Calculated mean nearest-neighbour distance and minimum direct gap for crystals that contain phosphorus

We calculated mean nearest-neighbour distance and minimum direct gap for 14 crystals that contain phosphorus with HSE06 in the unnamed code, and the results are collected in the table below. The mean atomic mass in the table is not a calculated result. It follows directly from the formula.

```
crystal,mean atomic mass (u),mean nearest-neighbour distance (Å),minimum direct gap (eV)
In6SbAsP4 (C222),84,2.595,0.8
Ba3ZnP2O (P4/mmm),79,2.486,1.2
In4AsP3 (R3m),78,2.565,1.0
GaIn2AsP2 (Cm),73,2.454,1.2
AlIn2AsP2 (Cm),66,2.450,1.7
In2BAsP2 (Cm),63,2.207,0.9
AlInAsP (P3m1),62,2.479,1.6
Ga6SbAsP4 (C222),62,2.409,1.5
ZnSnP2 (I-42d),62,2.428,1.7
Ga4InP5 (R3m),55,2.379,2.0
Al6SbAsP4 (C222),40,2.413,1.8
KInP2S7 (C2),40,2.210,3.2
GaAlP2 (P3m1),40,2.366,2.4
ZnSiP2 (I-42d),39,2.285,2.0
```

In most cases a higher mean atomic mass goes along with a smaller minimum direct gap. Ba3ZnP2O goes against this: its mean atomic mass is higher than that of In2BAsP2 (79 u against 63 u), yet its minimum direct gap is larger (1.2 eV against 0.9 eV).